I calculated the volume per atom and c-axis lattice thermal conductivity at 300 K of 11 crystals that contain scandium with PET-OMAD-S, using UPET, and put the results in the table below.

\begin{tabular}{lrrr}
\hline
crystal & structure & volume per atom (Å³) & c-axis lattice thermal conductivity at 300 K (W/(m K)) \\
\hline
ScAlN2 & R-3m & 9.7 & 23.4 \\
ScVO4 & I4\_1/a & 10.3 & 3.5 \\
Sc3AlN4 & R-3m & 10.4 & 16.2 \\
YScAl2N4 & R-3m & 10.5 & 6.7 \\
ScAlInN3 & P3m1 & 10.7 & 8.4 \\
Sc3GaInN5 & R3m & 11.1 & 4.7 \\
ScAl2Ga3N6 & P-4m2 & 11.5 & 34.4 \\
ScInN2 & R-3m & 11.8 & 8.8 \\
ScIn3N4 & P3m1 & 15.1 & 33.1 \\
LaScO3 & P-6m2 & 18.6 & 16.4 \\
RbScS2 & R-3m & 23.5 & 3.3 \\
\hline
\end{tabular}

As far as I can tell, the volume per atom doesn't follow the c-axis lattice thermal conductivity at 300 K here, in either direction. The c-axis lattice thermal conductivity at 300 K ranges from 3.3 W/(m K) for RbScS2 up to 34.4 W/(m K) for ScAl2Ga3N6. I find almost equal c-axis lattice thermal conductivity at 300 K values for Sc3AlN4 and LaScO3, 16.2 W/(m K) and 16.4 W/(m K), but a clear gap in the volume per atom, 10.4 Å³ against 18.6 Å³.